Each row holds one of 15 point defects in crystals that contain oxygen. The columns give the outward shift of the neighbours and defect formation energy, calculated with LDA in VASP.

| crystal | crystal structure | defect | mean outward shift of neighbours (Å) | defect formation energy (eV) |
|---|---|---|---|---|
| Li2TaNbO6 | R3 | Nb vacancy, cell of 39 atoms | 0.26 | 18.929 |
| Mg7ZnO8 | Cmmm | Mg vacancy (site 1 of 3), cell of 31 atoms | 0.12 | 8.537 |
| Ba2ZrTiO6 | Fm-3m | Zr vacancy, cell of 39 atoms | 0.10 | 16.162 |
| TaNbO5 | Pm | O vacancy (next to 2 Nb), cell of 27 atoms | 0.09 | 5.355 |
| ZrTiPb2O6 | P4mm | Pb vacancy (site 1 of 2), cell of 29 atoms | 0.09 | 4.739 |
| Ba2Sr2RuMoO8 | Amm2 | Ba vacancy (site 2 of 2), cell of 27 atoms | 0.05 | 5.026 |
| GePbO4 | Pmn2_1 | Pb vacancy, cell of 23 atoms | 0.01 | 9.337 |
| HfSnO4 | Cmmm | Hf-on-Sn antisite, cell of 24 atoms | 0.00 | -5.490 |
| YNbO4 | P2_1 | O vacancy (next to 2 Nb, 3 O and 2 Y), cell of 23 atoms | -0.02 | 5.788 |
| Mg2ZnO3 | P2_1/m | O vacancy (next to 5 Mg and 1 Zn), cell of 23 atoms | -0.02 | 6.655 |
| Al4GaCuO8 | F-43m | O vacancy (next to 3 Al and 1 Ga), cell of 27 atoms | -0.03 | 6.115 |
| LiLa4CuO8 | Cmmm | O vacancy (next to 1 Cu and 1 Li), cell of 27 atoms | -0.06 | 3.008 |
| In2Ge2O7 | Fd-3m | O vacancy (4-fold site), cell of 43 atoms | -0.08 | 4.641 |
| Hf2TiNbO8 | Pmmm | Ti-on-Hf antisite (site 1 of 2), cell of 36 atoms | -0.09 | 1.050 |
| SiO2 | P3_121 | O vacancy, cell of 26 atoms | -0.31 | 1.068 |

Among these crystals, the defect formation energy is highest for the Nb vacancy in Li2TaNbO6 (18.929 eV). It is lowest for the Hf-on-Sn antisite in HfSnO4 (-5.490 eV). The defect formation energy and the outward shift of the neighbours tend to rise together. Where the defect formation energy is higher, the outward shift of the neighbours is mostly larger too. The O vacancy in Mg2ZnO3 and the Pb vacancy in ZrTiPb2O6 form an exception. The defect formation energy of the O vacancy in Mg2ZnO3 is 6.655 eV, against 4.739 eV for the Pb vacancy in ZrTiPb2O6. The outward shift of the neighbours of the O vacancy in Mg2ZnO3 is -0.02 Å, which is smaller than the 0.09 Å of the Pb vacancy in ZrTiPb2O6.